### Calculated volume per atom and density, crystals of two elements

For 10 crystals of two elements, the volume per atom and density were calculated with AM05 in Quantum ESPRESSO and collected in the table below.

```
crystal    structure  volume per atom (Å³)  density (g/cm³)
BN          wurtzite                   5.9            3.509
Ni3Si     Cu3Au type                  10.3            8.227
TiC         P6_3/mmc                  11.8            4.207
TiCo       CsCl type                  12.6            7.053
Al3Pd2         P-3m1                  15.8            6.192
SiGe       NiAs type                  17.5            4.785
CaS        rock salt                  22.6            2.650
SnSe       rock salt                  26.4            6.222
Si3Sn5            Cm                  28.8            4.877
GePb     zinc blende                  31.7            7.328
```

GePb came out with the largest volume per atom (31.7 Å³), while BN had the smallest (5.9 Å³). The table showed no evident trend linking the density to the volume per atom. All densities in this data set follow from the mean atomic mass in u divided by the volume per atom in Å³, times 1.6605 to convert to g/cm³.